Here we report calculated density of states near the Fermi level and work function for 11 films with (11-20) faces. All values come from optB86b-vdW calculations run in VASP 6.6.1. Before the calculations reported here, each structure was relaxed with PBEsol.

```
crystal         crystal structure                    film  DOS within 0.2 eV of the Fermi level (states/eV per atom)  work function (eV)
CoRh(11-20)                  R-3m                   7.8 Å                                                        1.6                 4.6
Ti3Ni2(11-20)                   –  7 Å, Ni at the surface                                                        1.0                 4.7
Ti3Al2(11-20)                   –  7 Å, Al at the surface                                                        0.9                 4.3
Al3CoCu(11-20)               P3m1                   4.0 Å                                                        0.8                 4.6
MnTe(11-20)              wurtzite                   6.6 Å                                                        0.6                 4.9
TaN(11-20)                WC type                   5.9 Å                                                        0.6                 4.6
NiS(11-20)                    R3m                  14.1 Å                                                        0.4                 5.4
Nb2WB6(11-20)                   –   9 Å, W at the surface                                                        0.4                 5.5
TiTaCN(11-20)                 R3m                   9.2 Å                                                        0.4                 3.8
WSiC2(11-20)                 P3m1                   7.7 Å                                                        0.4                 4.8
Bi(11-20)                    R-3m                  13.6 Å                                                        0.3                 4.2
```

In this table, the density of states near the Fermi level shows no clear dependence on the work function. Of the crystals listed, 3 contain titanium. Their work function averages 4.3 eV, against 4.8 eV for the remaining ones.